Calculated volumes per atom of crystals that contain cerium

For 11 crystals that contain cerium, the volumes per atom were calculated with PBEsol, using GPAW 26.7.0. The results are given in the table below. Unlike the other columns, the mean atomic mass is not calculated but taken from the formula.

| crystal | structure | volume per atom (Å³) | mean atomic mass (u) |
|---|---|---|---|
| CeIr3 | R-3m | 17.44 | 179 |
| CeHf | R-3m | 23.66 | 159 |
| CeZr | R-3m | 23.91 | 116 |
| CeTi | R-3m | 20.77 | 94 |
| CeRh3B | Pm-3m | 14.72 | 92 |
| CeNi2Ge2 | I4/mmm | 16.08 | 81 |
| CeZrNi4 | F-43m | 14.16 | 78 |
| CeCu2SiGe | I4mm | 16.43 | 74 |
| CeHf3O8 | Pm-3m | 11.29 | 67 |
| CeCu2Si2 | I4/mmm | 15.88 | 65 |
| BaNaCeAsO6 | F-43m | 13.52 | 47 |

The table shows a tendency for the mean atomic mass to be higher in crystals whose volume per atom is larger. The tendency does not hold for every pair. For CeCu2SiGe, the volume per atom is larger than for CeRh3B (16.43 Å³ and 14.72 Å³), but the mean atomic mass is lower (74 u and 92 u). The tendency is also not followed by CeZr relative to CeIr3. At 23.91 Å³, the volume per atom of CeZr is larger than that of CeIr3 (17.44 Å³), whereas the mean atomic mass of CeZr, at 116 u, is lower than that of CeIr3, at 179 u.